## Calculated minimum direct gap, electron affinity and ionisation energy for films that contain arsenic

For 10 films that contain arsenic, the table gives the minimum direct gap, electron affinity and ionisation energy as calculated with PBEsol in SIESTA 5.4.2. The calculations start from crystal structures that r2SCAN has already relaxed.

```
crystal               crystal structure    film  minimum direct gap (eV)  electron affinity (eV)  ionisation energy (eV)
BaHfAs2(11-20)                     R-3m   8.0 Å                     0.31                     2.8                     3.1
KAsF6(11-20)                        R-3   3.7 Å                     5.80                     3.3                     9.1
AlGa2As2P(010)                       Cm   4.0 Å                     2.00                     3.6                     5.5
In3AsPN(11-20)                     P3m1   4.0 Å                     1.67                     3.7                     5.3
AlGa2As3(010)                    Cmc2_1   6.9 Å                     1.47                     3.7                     5.1
Ga3AlAs4(11-20)                    P3m1   8.0 Å                     1.75                     3.7                     5.3
Al2Ga3SbAs3N3(10-10)               P31m   5.1 Å                     0.55                     4.0                     4.5
AlGaAsP(010)                         Cm  11.8 Å                     1.55                     4.2                     5.2
Al5As3P2(100)                     I-4m2   7.9 Å                     1.58                     4.2                     5.3
GaIn4As5(11-20)                     R3m   6.4 Å                     0.76                     4.5                     5.0
```

Crystals with a larger minimum direct gap mostly have a higher ionisation energy as well. KAsF6(11-20) has the largest minimum direct gap in the table, 5.80 eV, and BaHfAs2(11-20) has the smallest minimum direct gap, 0.31 eV.